Calculated values of band gap and surface energy are given below for 15 films with (0001) faces that contain oxygen. All were obtained with r2SCAN using VASP.

| crystal | crystal structure | film | band gap (eV) | surface energy (J/m²) |
|---|---|---|---|---|
| SiO2(0001) | P3_221 | 10.9 Å | 4.45 | 2.59 |
| LuInO3(0001) | R-3 | 9.8 Å | 2.59 | 1.78 |
| In2O3(0001) | R-3c | 4.9 Å | 1.63 | 1.39 |
| ScInO3(0001) | R-3 | 14.3 Å | 3.45 | 1.37 |
| MgSiO3(0001) | R-3 | 4.6 Å | 3.75 | 1.29 |
| MgTiO3(0001) | R-3 | 13.9 Å | 4.04 | 1.22 |
| Ga2O3(0001) | R-3c | 6.7 Å | 3.69 | 1.19 |
| LuOF(0001) | R-3m | 6.2 Å | 4.99 | 1.18 |
| LaOF(0001) | R-3m | 6.7 Å | 4.70 | 0.91 |
| Y2O3(0001) | P-3m1 | 5.8 Å | 4.51 | 0.90 |
| MgCuO3(0001) | R-3 | 13.7 Å | 0.00 | 0.89 |
| La2O3(0001) | P-3m1 | 5.9 Å | 4.41 | 0.80 |
| TiZnO3(0001) | R-3 | 13.8 Å | 3.55 | 0.74 |
| Sc2O3(0001) | P-3m1 | 11.1 Å | 4.34 | 0.64 |
| SnO2(0001) | P3_221 | 8.4 Å | 2.35 | 0.61 |

For these crystals, the band gap cannot be judged from the surface energy, as no clear trend is seen. Among the crystals listed, LuOF(0001) has the largest band gap, at 4.99 eV, and MgCuO3(0001) the smallest, at 0.00 eV. A mean band gap of 2.56 eV is found for the 3 crystals that contain indium, compared with 3.73 eV for the remainder.